A table of elastic constant C11 and mean nearest-neighbour distance for crystals that contain carbon

This table collects calculated values for 13 crystals that contain carbon. The properties shown are elastic constant C11 and mean nearest-neighbour distance, and every value comes from PET-OMat-S calculations in UPET.

| crystal | structure | C11 (GPa) | mean nearest-neighbour distance (Å) |
|---|---|---|---|
| VGaC2 | R3m | 252.3 | 1.9221 |
| HfSi2C3 | P3m1 | 334.7 | 1.9446 |
| Si3SnC4 | P-43m | 323.1 | 1.9511 |
| Si3C | P3m1 | 165.6 | 2.0343 |
| Ga3InC3 | P-6m2 | 217.0 | 2.0454 |
| Ge3Pb2C3 | P3m1 | 234.6 | 2.1023 |
| TiNbWC2 | R3m | 426.6 | 2.1459 |
| Ta3VC2 | P3m1 | 419.6 | 2.1491 |
| Ta3MoC4 | Pm-3m | 656.4 | 2.2258 |
| MoSnPbC | P3m1 | 82.1 | 2.2631 |
| TaWSiC | R3m | 271.8 | 2.2787 |
| Ti4AlCdC2 | P-6m2 | 267.6 | 2.3300 |
| In2CN | R-3m | 242.4 | 2.3748 |

The crystal with the largest mean nearest-neighbour distance is In2CN (2.3748 Å), and the one with the smallest mean nearest-neighbour distance is VGaC2 (1.9221 Å). If we compare the elastic constant C11 with the mean nearest-neighbour distance, no clear pattern appears. Knowing one of them here does not tell us much about the other.